The table lists the density of states near the Fermi level, volume per atom and formation energy of 6 crystals that contain tin, calculated with LDA in VASP. The column of mean atomic mass is derived from the formula rather than calculated.

| crystal | structure | DOS within 0.2 eV of the Fermi level (states/eV per atom) | volume per atom (Å³) | mean atomic mass (u) | formation energy (eV/atom) |
|---|---|---|---|---|---|
| Ni5AgSn2 | Pm | 0.60 | 12.934 | 79.84 | -0.1239 |
| Zr4CdSnC2 | P-6m2 | 0.49 | 17.380 | 77.50 | -0.7525 |
| NbSnPb2O6 | P4/mmm | 0.37 | 13.192 | 72.20 | -2.0210 |
| Cu5AgSn2 | Pm | 0.26 | 14.158 | 82.88 | 0.0197 |
| LiCdAuSn | F-43m | 0.24 | 18.232 | 108.76 | -0.3109 |
| Ge3Sn | R3m | 0.07 | 25.424 | 84.15 | 0.0482 |

The volume per atom ranges from 12.934 Å³ for Ni5AgSn2 to 25.424 Å³ for Ge3Sn. Where the volume per atom is larger, the density of states near the Fermi level is mostly lower. An exception is Zr4CdSnC2: its volume per atom is larger than that of NbSnPb2O6 (17.380 Å³ against 13.192 Å³), yet its density of states near the Fermi level is higher (0.49 states/eV per atom against 0.37 states/eV per atom). Nearly equal in volume per atom (12.934 Å³ and 13.192 Å³), Ni5AgSn2 and NbSnPb2O6 differ clearly in density of states near the Fermi level (0.60 states/eV per atom and 0.37 states/eV per atom).